### Electron affinity, ionisation energy and band gap of films with (110) faces

I calculated the electron affinity, ionisation energy and band gap of 6 films with (110) faces with MS2 in GPAW 26.7.0, and the table below lists the results. The structures are not relaxed at this level. I took them from an r2SCAN relaxation done beforehand.

```
crystal       crystal structure             film  electron affinity (eV)  ionisation energy (eV)  band gap (eV)
TiRhAs(110)        half-Heusler            4.1 Å                    3.83                     4.2          0.390
LiGaSe2(110)              I-42d           10.4 Å                    3.42                     6.2          2.829
AlN(110)            zinc blende            7.7 Å                    2.90                     5.5          2.597
SnC(110)            zinc blende  5.4 Å, H-capped                    2.42                     4.8          2.401
Li2Se(110)         antifluorite           17.0 Å                    1.83                     5.4          3.574
LiCl(110)             rock salt            3.6 Å                    1.48                     7.3          5.789
```

Where the ionisation energy is higher, the band gap is usually larger too. The rule is not strict. I note LiGaSe2(110) as an exception. Against Li2Se(110), it has the higher ionisation energy (6.2 eV against 5.4 eV), while its band gap is smaller (2.829 eV against 3.574 eV). Mean ionisation energy: 6.3 eV over the 3 crystals that contain lithium, 4.8 eV over all others.